# Table of volume per atom, density, density of states near the Fermi level and band gap for crystals that contain magnesium

The data set covers 8 crystals that contain magnesium. For each of them the volume per atom, density, density of states near the Fermi level and band gap were calculated in VASP 6.6.1 with PBE, and the results are listed in the table.

```
crystal,structure,volume per atom (Å³),density (g/cm³),DOS within 0.2 eV of the Fermi level (states/eV per atom),band gap (eV)
Mg2BiBr,R-3m,28.4,4.9,0.142,0.0
Mg3BiAs,Cmme,27.3,4.3,0.268,0.0
MgSi2GeAs4,I-4,24.3,3.9,0.233,0.0
Mg7Hf,Fm-3m,22.5,3.2,0.894,0.0
MgCd2Ag4Sn,R-3m,20.0,8.3,0.271,0.0
MgAg2,C2/c,18.2,7.3,0.271,0.0
Mg3N,P6_322,16.4,2.2,0.423,0.0
Mg2NbGeO6,R3,11.1,4.6,0.461,0.0
```

Looking at the density of states near the Fermi level and the volume per atom side by side, one tends to fall as the other rises: a higher density of states near the Fermi level mostly comes with a smaller volume per atom. Set against MgAg2, Mg7Hf breaks the pattern: with 0.894 states/eV per atom its density of states near the Fermi level is higher than the 0.271 states/eV per atom of MgAg2, but with 22.5 Å³ its volume per atom is larger than the 18.2 Å³ of MgAg2. The volume per atom ranges from 11.1 Å³ for Mg2NbGeO6 up to 28.4 Å³ for Mg2BiBr. Although the density of states near the Fermi level of Mg3BiAs is close to that of MgAg2, at 0.268 states/eV per atom compared with 0.271 states/eV per atom, the two crystals have clearly different volumes per atom, 27.3 Å³ for Mg3BiAs and 18.2 Å³ for MgAg2.